## Results for crystals of two elements: transverse speed of sound, Young's modulus and Poisson's ratio

Runs with SevenNet-l3i5 in SevenNet give the transverse speed of sound, Young's modulus and Poisson's ratio of 14 crystals of two elements shown below.

```
crystal	transverse speed of sound (km/s)	Young's modulus (GPa)	Poisson's ratio
MnS (rock salt)	3.1	95	0.1811
SiGe (Imm2)	3.2	99	0.2875
GaN (rock salt)	3.8	260	0.2927
PtSi4 (Ccce)	2.1	82	0.3843
Nb5Se4 (I4/m)	2.0	82	0.3523
Ru4W (I4/m)	2.5	234	0.3671
NbP (I4_1md)	4.0	257	0.2782
TiH2 (I4/mmm)	2.7	80	0.4161
ScN (NiAs type)	5.2	282	0.2567
Li11Co2 (I-43m)	3.1	36	0.2469
NiF2 (rutile)	2.9	108	0.3475
V2Mn (CdI2 type)	3.0	166	0.3424
NiRu11 (Pmm2)	2.7	229	0.3709
NbZn2 (cubic Laves)	2.6	150	0.3302
```

The transverse speed of sound is highest for ScN, at 5.2 km/s, and lowest for Nb5Se4, at 2.0 km/s. As a rule, where the transverse speed of sound is higher, the Poisson's ratio is lower. Compare TiH2 with Nb5Se4: the transverse speed of sound of TiH2 is higher at 2.7 km/s (against 2.0 km/s), but its Poisson's ratio of 0.4161 is higher than the 0.3523 of Nb5Se4. NbP and MnS likewise go against the tendency. The transverse speed of sound of NbP is higher (4.0 km/s against 3.1 km/s), while its Poisson's ratio is higher (0.2782 against 0.1811 for MnS).